## Table of change in volume per atom, distance to the site's neighbours and maximum gap near the Fermi level, point defects in crystals that contain copper

Calculations with r2SCAN0 in the unnamed plane-wave code were carried out for 6 point defects in crystals that contain copper. The table gives the resulting change in volume per atom, distance to the site's neighbours and maximum gap near the Fermi level.

<table>
<tr><th>crystal</th><th>crystal structure</th><th>defect</th><th>change in volume (%)</th><th>mean distance to neighbours (Å)</th><th>max. gap near the Fermi level (eV)</th></tr>
<tr><td>Cu2ZnSnS4</td><td>I-4</td><td>Ti-doped, cell of 40 atoms</td><td>0.593</td><td>2.35</td><td>1.4</td></tr>
<tr><td>ZnCu2SiTe4</td><td>I-42m</td><td>Hg-doped, cell of 32 atoms</td><td>1.223</td><td>2.80</td><td>1.8</td></tr>
<tr><td>Cu2HgGeS4</td><td>Pmn2_1</td><td>Si-doped, cell of 32 atoms</td><td>-0.789</td><td>2.14</td><td>2.3</td></tr>
<tr><td>CuPN2</td><td>I-42d</td><td>Cl-doped, cell of 32 atoms</td><td>5.990</td><td>2.15</td><td>2.8</td></tr>
<tr><td>CdCu2SiS4</td><td>Pmn2_1</td><td>Ge-doped, cell of 32 atoms</td><td>0.794</td><td>2.21</td><td>3.2</td></tr>
<tr><td>CuBC4N4</td><td>P-43m</td><td>As-doped, cell of 40 atoms</td><td>3.582</td><td>1.63</td><td>4.9</td></tr>
</table>

In most cases, a crystal with a larger distance to the site's neighbours has a smaller maximum gap near the Fermi level. Ge-doped CdCu2SiS4 and Si-doped Cu2HgGeS4 run against this tendency. Ge-doped CdCu2SiS4 has the larger distance to the site's neighbours of the two (2.21 Å against 2.14 Å), yet its maximum gap near the Fermi level is larger (3.2 eV against 2.3 eV). The largest maximum gap near the Fermi level in the table belongs to As-doped CuBC4N4, at 4.9 eV. The smallest belongs to Ti-doped Cu2ZnSnS4, at 1.4 eV.